# Crystals of four elements: densities of states near the Fermi level

We used FLEUR MaX-R8.1 with LDA to calculate the densities of states near the Fermi level of 12 crystals of four elements. The table shows the values. Structural relaxation had been done with PBEsol before these calculations. The mean atomic mass follows directly from the formula and was not calculated.

```
crystal             DOS within 0.2 eV of the Fermi level (states/eV per atom)  mean atomic mass (u)
CrAlW2N2 (P4mm)                                                          0.60                  79.1
CoAgAu2Sn4 (P2/m)                                                        0.57                 129.4
ZrHfCo4Si4 (C2/m)                                                        0.53                  61.8
TiTaVC2 (R3m)                                                            0.43                  60.8
Ba2TiRuO6 (P4/mmm)                                                       0.38                  52.0
TaFePb2O6 (P4/mmm)                                                       0.32                  74.7
NbAlCuAg (P4mm)                                                          0.30                  72.8
InAg7AuSb (Pm)                                                           0.30                 118.9
BaTi2SnS6 (P4/mmm)                                                       0.29                  54.4
PtSnBi2O6 (R-3)                                                          0.28                  82.8
AlWCN (P3m1)                                                             0.24                  59.2
W2MoSi5Ge (Cm)                                                           0.10                  75.2
```

The density of states near the Fermi level is highest for CrAlW2N2 and lowest for W2MoSi5Ge. We find no clear link between the mean atomic mass and the density of states near the Fermi level here.